# Fermi velocity and net spin moment per atom in a set of crystals that contain nitrogen

What follows is a table of Fermi velocity and net spin moment per atom for 10 crystals that contain nitrogen, computed with PBE in VASP.

| crystal | structure | mean Fermi velocity (×10⁵ m/s) | net moment per atom (μB) |
|---|---|---|---|
| NbCrCN | R3m | 4.0 | 0.483 |
| VPbSbN | P3m1 | 6.0 | 0.309 |
| ZnNiIN | R3m | 2.8 | 0.423 |
| VCoN2 | R-3m | 2.7 | 0.431 |
| TaCoN2 | P-6m2 | 1.7 | 0.629 |
| AlFeAsN | P3m1 | 3.0 | 0.909 |
| TiCrN2 | P4/mmm | 5.4 | 0.621 |
| VN | rock salt | 4.3 | 0.000 |
| FeN | NiAs type | 3.8 | 0.832 |
| ZrVN2 | Pmm2 | 2.3 | 0.170 |

AlFeAsN has the largest net spin moment per atom here (0.909 μB), and VN the smallest (0.000 μB). In this table, Fermi velocity and net spin moment per atom don't appear to be related in any clear way. The 4 crystals that contain vanadium have a mean net spin moment per atom of 0.228 μB, the others one of 0.649 μB.